The table below lists the maximum shift of a host atom, outward shift of the neighbours and defect formation energy of 7 aluminium vacancies in crystals that contain nitrogen. I calculated all values with SevenNet-0+D3(BJ) in SevenNet.

```
crystal      crystal structure                                              defect  max. shift of a host atom (Å)  mean outward shift of neighbours (Å)  defect formation energy (eV)
YSc2AlN4                   R3m                        Al vacancy, cell of 31 atoms                          0.165                                   0.1                          7.57
Al6P5N                    P31m          Al vacancy (site 1 of 3), cell of 35 atoms                          0.325                                   0.3                          2.83
ScAlGa2N4                 P3m1                        Al vacancy, cell of 31 atoms                          0.365                                   0.3                          9.07
Al2PN                      R3m          Al vacancy (3-fold site), cell of 27 atoms                          0.341                                   0.3                          3.19
Al3NO3                    R-3m  Al vacancy (next to 1 N and 3 O), cell of 27 atoms                          0.136                                   0.1                          9.82
AlGa2N3                  I-4m2                        Al vacancy, cell of 29 atoms                          0.144                                   0.1                          9.84
YScAl2In2N6               P3m1          Al vacancy (site 2 of 2), cell of 35 atoms                          0.178                                   0.2                          5.81
```

As a rule, where the outward shift of the neighbours is larger, the maximum shift of a host atom is larger too. The largest maximum shift of a host atom in the table belongs to the Al vacancy in ScAlGa2N4 (0.365 Å), the smallest to the Al vacancy in Al3NO3 (0.136 Å).